### Results for crystals of space group Fd-3m: volume per atom and density

Calculated values of volume per atom and density follow for 9 crystals of space group Fd-3m. Method: PET-MAD-S 1.6. Program: UPET 0.3.1. The mean atomic mass is not a calculated result. It follows from the formula.

```
crystal   volume per atom (Å³)  density (g/cm³)  mean atomic mass (u)
Sc2C                    17.407             3.24                  34.0
Ga3Te4                  29.009             5.88                 102.8
Ag2BrCl                 22.811             6.03                  82.8
LiZn                    14.246             4.21                  36.2
In3Te4                  34.364             5.90                 122.1
Ba2Ta2O7                14.782             7.64                  68.1
Al3Te4                  28.273             4.96                  84.5
In2Ge2O7                10.484             7.01                  44.3
CO2                     10.474             2.33                  14.7
```

The volume per atom ranges from 10.474 Å³ for CO2 to 34.364 Å³ for In3Te4. Sorting by mean atomic mass roughly sorts by volume per atom too. A higher mean atomic mass mostly means a larger volume per atom. In2Ge2O7 and Sc2C do not fit. With 44.3 u against 34.0 u, In2Ge2O7 has the higher mean atomic mass. Its volume per atom, 10.484 Å³, is nonetheless smaller than that of Sc2C, 17.407 Å³. Grouped by whether they contain tellurium: mean volume per atom is 30.549 Å³ for the 3 that do and 15.034 Å³ for those that do not.